Density of states near the Fermi level, distance to the site's neighbours and change in volume per atom of zirconium-doped crystals

For 11 zirconium-doped crystals, the density of states near the Fermi level, distance to the site's neighbours and change in volume per atom below were calculated with r2SCAN in the unnamed code.

| crystal | crystal structure | defect | DOS within 0.4 eV of the Fermi level (states/eV per atom) | mean distance to neighbours (Å) | change in volume (%) |
|---|---|---|---|---|---|
| La5Sb3 | P6_3/mcm | Zr-doped, cell of 32 atoms | 0.91 | 3.28 | -1.8 |
| HfZn2 | cubic Laves | Zr-doped, cell of 24 atoms | 0.90 | 3.06 | 0.3 |
| Ti2Pd | I4/mmm | Zr-doped, cell of 27 atoms | 0.70 | 2.98 | 1.5 |
| ThAu | Cmcm | Zr-doped, cell of 24 atoms | 0.94 | 2.97 | -1.8 |
| HfNi2 | cubic Laves | Zr-doped, cell of 24 atoms | 0.69 | 2.89 | 0.3 |
| Sc5Ge3 | P6_3/mcm | Zr-doped, cell of 32 atoms | 0.60 | 2.88 | 0.0 |
| WMo2 | CdI2 type | Zr-doped, cell of 27 atoms | 0.49 | 2.79 | 1.1 |
| HfTa4C5 | R-3m | Zr-doped, cell of 40 atoms | 0.27 | 2.31 | 0.2 |
| MoN | P6_3/mmc | Zr-doped, cell of 72 atoms | 0.38 | 2.25 | 0.5 |
| Ti3Ta3Al2C4 | P3m1 | Zr-doped, cell of 48 atoms | 0.33 | 2.22 | 1.0 |
| IrO2 | P4_2/mnm | Zr-doped, cell of 24 atoms | 0.44 | 2.06 | 2.9 |

Distance to the site's neighbours and density of states near the Fermi level mostly rise together here. Zr-doped HfTa4C5 runs against this: its distance to the site's neighbours is larger than that of Zr-doped IrO2 (2.31 Å against 2.06 Å), but its density of states near the Fermi level is lower (0.27 states/eV per atom against 0.44 states/eV per atom). The tendency also fails for Zr-doped HfZn2 and Zr-doped ThAu. Although the distance to the site's neighbours of Zr-doped HfZn2 is larger (3.06 Å against 2.97 Å), its density of states near the Fermi level is lower (0.90 states/eV per atom against 0.94 states/eV per atom for Zr-doped ThAu).